For 7 crystals that contain oxygen, the band gaps were calculated with HSE06+D3(BJ) using VASP. The results are collected in the following table. The atomic positions and cell parameters were fixed at the result of a preceding relaxation with r2SCAN. The mean atomic mass requires no calculation of the crystal, as it is fixed by the chemical formula.

| crystal | structure | band gap (eV) | mean atomic mass (u) |
|---|---|---|---|
| GaInO3 | P6_3/mmc | 3.2 | 47 |
| SrSnO3 | cubic perovskite | 3.0 | 51 |
| AlBiO3 | cubic perovskite | 2.7 | 57 |
| Cu2O | Pn-3m | 2.0 | 48 |
| Ag2O | Pn-3m | 1.2 | 77 |
| InCu7O4 | C2/m | 1.2 | 52 |
| Au2O | Pn-3m | 1.1 | 137 |

The band gap ranges from 1.1 eV for Au2O to 3.2 eV for GaInO3. As a rule, the crystals whose mean atomic mass is higher are those whose band gap is smaller. The tendency is not without exceptions.

The tendency does not hold for SrSnO3 and Cu2O: with 51 u the mean atomic mass of SrSnO3 is higher than the 48 u of Cu2O, while the band gap of SrSnO3, 3.0 eV, is larger than that of Cu2O, 2.0 eV. Along the series Cu2O 2.0 eV, Ag2O 1.2 eV, Au2O 1.1 eV, in which a single element is exchanged for the one below it in its group, the band gap becomes smaller at each step.